### Density and lattice parameter a of crystals of space group P4/nmm that contain arsenic

Here are 15 crystals of space group P4/nmm that contain arsenic together with their density and lattice parameter a. These values are calculated, not measured: the method is PET-OMat-S, and the program is UPET. The mean atomic mass is not a result of the calculations. It follows directly from the chemical formula.

\begin{tabular}{lrrr}
\hline
crystal & mean atomic mass (u) & density (g/cm³) & a (Å) \\
\hline
CsMnAs & 87.6 & 4.098 & 4.068 \\
NaMnAs & 50.9 & 4.544 & 3.934 \\
NaFeAs & 51.3 & 4.704 & 3.950 \\
CaFeAsF & 47.5 & 4.946 & 3.920 \\
LiCoAs & 46.9 & 5.445 & 3.749 \\
LaCrAsO & 70.5 & 6.340 & 4.110 \\
YCuAs2 & 75.6 & 6.644 & 3.903 \\
LaZn2InAs & 91.9 & 6.798 & 4.716 \\
LaNiAsO & 72.1 & 6.830 & 4.065 \\
LaCoAsO & 72.2 & 6.984 & 4.031 \\
LaFeAsO & 71.4 & 7.014 & 4.006 \\
VMnAs & 60.3 & 7.059 & 3.620 \\
MnCoAs & 62.9 & 7.842 & 3.667 \\
SrAu2As2 & 126.3 & 9.216 & 4.625 \\
LaIr2As2 & 134.6 & 11.764 & 4.330 \\
\hline
\end{tabular}

As a rule, lattice parameter a and mean atomic mass move together in this table. A larger lattice parameter a tends to come with a higher mean atomic mass, though not in every case. A departure from this is found for LaCrAsO and YCuAs2. Although the lattice parameter a of LaCrAsO is larger (4.110 Å versus 3.903 Å), its mean atomic mass is lower (70.5 u versus 75.6 u). If we pick out the 4 crystals that contain manganese, their mean lattice parameter a is 3.822 Å, compared with 4.128 Å for the remaining ones. Of all the crystals listed, LaZn2InAs has the largest lattice parameter a, 4.716 Å, while VMnAs has the smallest, 3.620 Å.